Below are the maximum zone-centre phonon frequency without LO shift, longitudinal speed of sound and shear modulus of 10 crystals that contain platinum. All values come from PET-OMat-S calculations run in UPET 0.3.1.

| crystal | max. phonon at Γ, no LO shift (cm⁻¹) | longitudinal speed of sound (km/s) | shear modulus (GPa) |
|---|---|---|---|
| NiPtMo2 (Pmmm) | 224 | 5.384 | 101.58 |
| FeNi6Pt (Cmcm) | 272 | 5.322 | 87.87 |
| Mn2Ni4PdPt (Pmm2) | 264 | 5.008 | 81.00 |
| TiAl2CoPt2 (Amm2) | 352 | 5.142 | 80.66 |
| Al3Pt5 (Cmmm) | 358 | 4.534 | 79.80 |
| Al4CoPt3 (R3) | 360 | 5.005 | 74.70 |
| Mn2Co5Pt3 (P3m1) | 276 | 4.537 | 67.35 |
| Ti2VPt (Heusler) | 240 | 4.884 | 51.22 |
| Hf4PtSnC4 (P3m1) | 657 | 4.046 | 29.30 |
| Zn3Pt3Sn2 (Pm) | 205 | 3.275 | 27.34 |

- The shear modulus ranges from 27.34 GPa for Zn3Pt3Sn2 to 101.58 GPa for NiPtMo2.
- As a rule, the longitudinal speed of sound rises as the shear modulus rises, although individual crystals deviate.
- Compare Al3Pt5 and Ti2VPt: the shear modulus is 79.80 GPa for Al3Pt5 and 51.22 GPa for Ti2VPt, so Al3Pt5 has the higher shear modulus. Its longitudinal speed of sound is nevertheless lower, at 4.534 km/s against 4.884 km/s.